The following table gives the minimum direct gap and effective hole mass of 17 crystals that contain phosphorus, as calculated in VASP with LAK. Before these calculations, the structures were relaxed with r2SCAN. The mean atomic mass column follows from the chemical formula and does not depend on the calculations.

\begin{tabular}{lrrr}
\hline
crystal & mean atomic mass (u) & minimum direct gap (eV) & hole mass (mₑ) \\
\hline
AlInSbP (P3m1) & 73.6 & 0.8 & 0.247 \\
Al5As4P (Imm2) & 46.6 & 2.1 & 0.352 \\
P2Se5 (Fdd2) & 65.3 & 1.1 & 1.006 \\
Al4GaP5 (Imm2) & 33.3 & 2.4 & 0.363 \\
Al8As5P3 (P2) & 42.7 & 2.2 & 0.331 \\
In5As4P (Imm2) & 90.5 & 0.7 & 0.132 \\
In3As2P (Imm2) & 87.5 & 0.9 & 0.152 \\
In5SbAs3P (Cm) & 95.2 & 0.4 & 0.095 \\
Ga5SbAs3P (Cm) & 72.6 & 1.2 & 0.165 \\
AlGaInP3 (P3m1) & 50.7 & 2.0 & 0.321 \\
AlGaIn2P4 (R3m) & 56.3 & 1.7 & 0.307 \\
Al3GaInP5 (R3m) & 42.0 & 2.2 & 0.410 \\
Al5SbAs3P (Cm) & 51.2 & 1.7 & 0.373 \\
HfP2S6 (Fdd2) & 48.1 & 3.0 & 1.671 \\
AlGa3TlP5 (R3m) & 59.5 & 1.4 & 0.319 \\
AlGaIn3P5 (R3m) & 59.6 & 1.6 & 0.282 \\
AlGaIn3P5 (Imm2) & 59.6 & 2.1 & 0.280 \\
\hline
\end{tabular}

In most cases, a higher mean atomic mass goes together with a smaller minimum direct gap. Comparing AlGaIn3P5 (Imm2) with Al5SbAs3P shows an exception. The mean atomic mass of AlGaIn3P5 (Imm2) is higher (59.6 u against 51.2 u), while its minimum direct gap is larger (2.1 eV against 1.7 eV).